## Maximum gap near the Fermi level and maximum atomic spin moment of point defects in crystals that contain oxygen

I calculated the maximum gap near the Fermi level and maximum atomic spin moment of 12 point defects in crystals that contain oxygen with HSEsol, using VASP, and collected the results in the following table. Before these calculations, all structures had been relaxed with PBEsol.

```
crystal,crystal structure,defect,max. gap near the Fermi level (eV),max. spin moment of an atom (μB)
MoO3,–,"8.33% P, sheet",1.75,0.419
ZrHf3O8,Amm2,"Nb-doped, cell of 24 atoms",3.31,0.772
LiCoO2,R-3m,"H interstitial, cell of 29 atoms",2.27,0.372
ZrTi2Pb3O9,Pmm2,"Cu-doped, cell of 30 atoms",3.39,0.653
AlGaCu2O4,P-3m1,"Hg-doped, cell of 32 atoms",0.99,0.270
BaZrO3,cubic perovskite,16.7% N,1.97,0.614
MgZnO2,R-3m,"Zn vacancy, cell of 27 atoms",4.12,0.195
PaYO4,I4_1/amd,"Pa vacancy, cell of 23 atoms",3.11,0.543
ScBiO3,R3c,"Ti-doped, cell of 30 atoms",3.04,0.779
Ta2O5,Pmmn,25% Hf,2.09,0.345
ZnWO4,P2/c,"W vacancy, cell of 23 atoms",1.35,1.089
HfO2,Pca2_1,25% Nb,3.08,0.833
```

The largest maximum gap near the Fermi level in the table was found for the Zn vacancy in MgZnO2, at 4.12 eV, while the smallest maximum gap near the Fermi level was that of Hg-doped AlGaCu2O4, at 0.99 eV. Across the table, the maximum gap near the Fermi level did not follow the maximum atomic spin moment in any clear way.